Survey of minimum direct gaps in crystals that contain gallium

Using VASP 6.6.1 with mBJ, we computed the minimum direct gaps for a set of 13 crystals that contain gallium, listed in the table that follows. The crystal structures were relaxed beforehand with r2SCAN. One column, the mean atomic mass, is simply worked out from the formula rather than calculated.

```
crystal     structure  mean atomic mass (u)  minimum direct gap (eV)
GaIn4Sb5          I-4                 113.8                     0.37
AlGaIn2Sb4      P-4m2                 101.7                     0.72
GaBiTeS2         Imm2                  94.1                     1.75
GaInP2           P3m1                  61.6                     1.60
Sc4GaIn3N8         Pm                  44.1                     2.26
GaO            I4/mmm                  42.9                     3.23
YScGa2N4         P4mm                  41.2                     1.51
AlGa7N8            Cm                  39.2                     3.30
NbGaO4           P2/c                  37.8                     4.15
MgScGaO4          R3m                  29.0                     5.43
AlGaO3            R3m                  28.9                     5.23
Sc3Al2GaN6       Amm2                  28.5                     3.00
Sc3Al2GaN6       Pmm2                  28.5                     1.91
```

The minimum direct gap and the mean atomic mass pull in opposite directions. A larger minimum direct gap usually means a lower mean atomic mass. Compare AlGa7N8 with Sc3Al2GaN6 (Pmm2): the minimum direct gap is larger for AlGa7N8 (3.30 eV against 1.91 eV), while the mean atomic mass is higher (39.2 u against 28.5 u). The minimum direct gap spans from 0.37 eV for GaIn4Sb5 up to 5.43 eV for MgScGaO4.